The table below lists 20 films that contain chlorine with their surface energy and minimum direct gap. All of these values come from PBEsol calculations run in SIESTA 5.4.2.

| crystal | crystal structure | film | surface energy (J/m²) | minimum direct gap (eV) |
|---|---|---|---|---|
| CsLi2Cl3(110) | Cmcm | 7.3 Å | 0.14 | 5.8 |
| K4NaCl5(001) | I4/m | 6.1 Å | 0.17 | 5.5 |
| NaCl(001) | rock salt | 5.6 Å | 0.19 | 5.4 |
| Na2ClF(110) | P4/mmm | 13.3 Å | 0.08 | 5.2 |
| K2Na3Cl5(100) | I4/mmm | 4.2 Å | 0.29 | 5.0 |
| Li4BrCl3(11-20) | R-3m | 9.3 Å | 0.45 | 4.7 |
| KCl(110) | CsCl type | 10.6 Å | 0.27 | 4.7 |
| BaCl2(10-10) | P-62m | 20.7 Å | 0.40 | 4.7 |
| BaHCl(100) | P4/nmm | 6.5 Å | 0.56 | 4.0 |
| Cs3BrCl2(10-10) | P-3m1 | 8.6 Å | 0.32 | 3.9 |
| LaCl3(10-10) | P6_3/m | 13.2 Å | 0.23 | 3.8 |
| Cs2TeCl6(111) | Fm-3m | 6.0 Å | 0.09 | 2.8 |
| Cs2SnBrCl5(100) | I4mm | 3.7 Å | 0.17 | 2.8 |
| Rb2SnCl6(111) | Fm-3m | 5.8 Å | 0.09 | 2.6 |
| Zn2NCl(010) | Pna2_1 | 10.9 Å | 0.97 | 2.5 |
| Li4AgCl5(100) | I4/mmm | 5.6 Å | 0.48 | 2.2 |
| CuAgBrCl(11-20) | P3m1 | 4.0 Å | 0.16 | 1.9 |
| Rb2LiRhCl6(10-10) | P-3m1 | 11.9 Å | 0.17 | 1.7 |
| CuCl(110) | zinc blende | 16.9 Å | −0.08 | 1.5 |
| Ca2NCl(11-20) | P-3m1 | 3.6 Å | 0.79 | 1.3 |

Of all the crystals here, Zn2NCl(010) has the highest surface energy, at 0.97 J/m², and CuCl(110) has the lowest, at −0.08 J/m². The minimum direct gap and the surface energy seem unrelated for these crystals, at least in any way the table makes clear.